### Formation energies of crystals of three elements: calculated values

The table lists the formation energies of 12 crystals of three elements, calculated with SevenNet-0+D3(BJ) in SevenNet 0.13.0. The column for mean atomic mass follows directly from each formula and involves no calculation of the crystal.

| crystal | structure | formation energy (eV/atom) | mean atomic mass (u) |
|---|---|---|---|
| HfSnO4 | Cmmm | -2.713 | 60 |
| CsSnI3 | cubic perovskite | -1.247 | 126 |
| ZrTiCl8 | P2 | -1.836 | 42 |
| ZrHf2S6 | P-31m | -1.664 | 71 |
| PbTiO3 | Amm2 | -2.403 | 61 |
| InB5N6 | Amm2 | -0.665 | 21 |
| CsSrI3 | cubic perovskite | -1.926 | 120 |
| LaLuO3 | I4/mcm | -3.573 | 72 |
| TiGeO4 | Cmmm | -2.428 | 31 |
| LiAlBr4 | Cmmm | -1.436 | 59 |
| SiSn3O8 | P2 | -1.957 | 43 |
| AlBiO3 | I4/mcm | -2.211 | 57 |

Of all entries, InB5N6 has the highest formation energy (-0.665 eV/atom). The lowest belongs to LaLuO3 (-3.573 eV/atom). Sorting by formation energy gives no clear ordering of the mean atomic mass. With a formation energy of -1.926 eV/atom for CsSrI3 and -1.957 eV/atom for SiSn3O8, the two are almost equal in formation energy. Their mean atomic mass, at 120 u and 43 u, is not.